### Results table: surface energy and mean nearest-neighbour distance of films with (100) faces

The table below lists the surface energy and mean nearest-neighbour distance of 14 films with (100) faces, calculated with PET-OMat-S in UPET.

| crystal | crystal structure | film | surface energy (J/m²) | mean nearest-neighbour distance (Å) |
|---|---|---|---|---|
| HfTiSi2Ge2(100) | C2 | 4.4 Å | 1.17 | 2.615 |
| ZrVNi4(100) | C2/m | 3.9 Å | 2.19 | 2.479 |
| Nb4CN2(100) | I-4m2 | 4.4 Å | 1.59 | 2.143 |
| CaSi(100) | Cmcm | 11.2 Å | 0.90 | 2.744 |
| Ti2SiC(100) | Pmn2_1 | 7.5 Å | 1.93 | 2.097 |
| NbVO4(100) | Imm2 | 8.0 Å | 0.42 | 1.885 |
| TiGa3(100) | I4/mmm | 3.8 Å | 1.28 | 2.640 |
| SrNiCuAs2(100) | I-4m2 | 6.2 Å | 0.80 | 2.522 |
| CaPd2As2(100) | I4/mmm | 6.4 Å | 0.68 | 2.600 |
| VCoB2(100) | I-4m2 | 5.9 Å | 3.51 | 1.941 |
| NiPdRuSi6(100) | I4mm | 7.8 Å | 1.05 | 2.375 |
| In3As2P(100) | I-4m2 | 4.3 Å | 0.40 | 2.578 |
| Hf3Ge2(100) | P4/mbm | 14.2 Å | 2.08 | 2.703 |
| Co2NiSi6(100) | Immm | 7.5 Å | 1.54 | 2.308 |

Sorting by mean nearest-neighbour distance does not bring the surface energies into any recognisable pattern. Of all entries, CaSi(100) has the largest mean nearest-neighbour distance at 2.744 Å, while NbVO4(100) has the smallest at 1.885 Å.